Calculations with HSEsol in the unnamed plane-wave code yield the maximum atomic spin moment and gap between filled and empty levels of the 10 point defects in crystals that contain nitrogen in the table. The crystal structures had been relaxed beforehand with PBE.

| crystal | crystal structure | defect | max. spin moment of an atom (μB) | gap between filled and empty levels (eV) |
|---|---|---|---|---|
| Y2Sc3InN6 | Pm | N vacancy (site 6 of 6), cell of 35 atoms | 0.07 | 0.31 |
| Zn2GeSnN4 | Pc | N vacancy (site 4 of 4), cell of 31 atoms | 0.09 | 0.32 |
| YInN2 | Imm2 | Cd-doped, cell of 32 atoms | 0.15 | 0.07 |
| SiGeSnN4 | Pm | Al-doped, cell of 28 atoms | 0.21 | 0.00 |
| AlGa4InN6 | Cm | C-doped, cell of 36 atoms | 0.31 | 0.00 |
| AlN | wurtzite | H interstitial, cell of 37 atoms | 0.47 | 1.39 |
| ScGaN2 | P-4m2 | Ga vacancy, cell of 31 atoms | 0.49 | 0.83 |
| Ge3N4 | P6_3/m | Ge vacancy, cell of 41 atoms | 0.64 | 1.58 |
| GaInN2 | R3m | In vacancy, cell of 27 atoms | 0.66 | 0.87 |
| Al3Ga2InN6 | P1 | Mn-doped, cell of 36 atoms | 3.26 | 1.61 |

As a tendency, crystals whose maximum atomic spin moment is larger also have a larger gap between filled and empty levels. An exception is C-doped AlGa4InN6: its maximum atomic spin moment is larger than that of the N vacancy in Zn2GeSnN4 (0.31 μB against 0.09 μB), yet its gap between filled and empty levels is smaller (0.00 eV against 0.32 eV).